**Computed band gaps for crystals that contain sulfur**

Calculation setup: HSE06, code VASP. The table gives band gaps for 8 crystals that contain sulfur. Before these calculations, all crystal structures were relaxed with PBEsol. Mean atomic mass is fixed by composition and is listed for reference, not as a result.

```
crystal,structure,mean atomic mass (u),band gap (eV)
NaS,P6_3/mmc,28,2.43
Hg2TeS,R3m,140,0.00
GdS,rock salt,95,0.00
MgCdS2,I-42d,50,3.31
BeS,zinc blende,21,4.07
TiS,NiAs type,40,0.00
Na4SeS,Pmmn,34,3.16
Zn5Hg2TeS6,R3m,75,0.35
```

As mean atomic mass goes up, band gap mostly goes down: entries with a higher mean atomic mass usually show a smaller band gap. Compare MgCdS2 with NaS: mean atomic mass 50 u against 28 u, so MgCdS2 has the higher mean atomic mass. Its band gap, 3.31 eV, is still larger than the 2.43 eV of NaS. Zn5Hg2TeS6 and TiS are another exception: Zn5Hg2TeS6 has the higher mean atomic mass (75 u against 40 u), yet its band gap is larger (0.35 eV against 0.00 eV).